We compute the Fermi velocity and density of states near the Fermi level of 9 crystals that contain germanium with MS2, using VASP 6.6.1, and collect the results in the table. We take the crystal structures as relaxed with PBE and do not relax them again. We derive the mean atomic mass from the formula, not from the calculations.

```
crystal	mean Fermi velocity (×10⁵ m/s)	mean atomic mass (u)	DOS within 0.2 eV of the Fermi level (states/eV per atom)
CoPtSiGe (Pmm2)	5.1	89	0.2
SnGeSiC (Pmm2)	7.7	58	0.3
PtGe (wurtzite)	8.9	134	0.4
CoIrSiGe (Pmm2)	4.2	88	0.4
PtGe (zinc blende)	9.2	134	0.4
PtGe (NiAs type)	7.9	134	0.5
CoNiSiGe (Pmm2)	3.5	55	0.5
CoRuSiGe (P4mm)	3.0	65	0.5
MnNiGeSn (F-43m)	4.4	76	0.6
```

A higher Fermi velocity tends to go with a higher mean atomic mass in this set. One exception involves SnGeSiC and CoIrSiGe. The Fermi velocity of SnGeSiC is higher (7.7 ×10⁵ m/s against 4.2 ×10⁵ m/s), but its mean atomic mass is lower (58 u against 88 u). For the 4 crystals that contain cobalt, the mean Fermi velocity is 4.0 ×10⁵ m/s, while the remaining crystals average 7.6 ×10⁵ m/s.